## Films that contain nitrogen compared by surface energy and mean nearest-neighbour distance

Given: the surface energy and mean nearest-neighbour distance of 16 films that contain nitrogen, as calculated with PET-OMAD-S in UPET.

```
crystal	crystal structure	film	surface energy (J/m²)	mean nearest-neighbour distance (Å)
Zr2CN(11-20)	R-3m	4.9 Å	3.355	2.23
Zr2Ti2C3N(11-20)	R-3m	7.9 Å	3.209	2.12
TaN(11-20)	WC type	8.8 Å	3.045	2.13
Zr3HfNb2C3N3(10-10)	P31m	14.3 Å	2.988	2.17
Nb4CN(010)	P2_1/m	6.2 Å	2.863	2.08
Si2GeN4(010)	P2_1/m	7.4 Å	2.547	1.71
Ti2N(110)	rutile	13.9 Å	2.318	2.04
HfTi2CN2(010)	Imm2	4.3 Å	1.651	2.05
WMoN2(11-20)	P3m1	7.3 Å	1.636	1.97
Hf3TiC2N2(110)	P4mm	4.5 Å	1.621	2.11
Hf3TiCN3(110)	P4mm	4.5 Å	1.552	2.12
Hf3TiNb2N6(100)	C2/m	13.4 Å	1.208	2.16
Ti3Nb2N5(110)	I4/mmm	4.3 Å	1.193	2.08
Sc3Ga2N5(110)	I4/mmm	6.6 Å	1.094	2.12
Al3As2N(100)	I-4m2	5.6 Å	0.843	2.16
Al2GaAs2N(100)	Imm2	5.7 Å	0.773	2.06
```

Of these, Zr2CN(11-20) has the highest surface energy (3.355 J/m²) and Al2GaAs2N(100) the lowest surface energy (0.773 J/m²). The surface energy gives no clear guide to the mean nearest-neighbour distance here.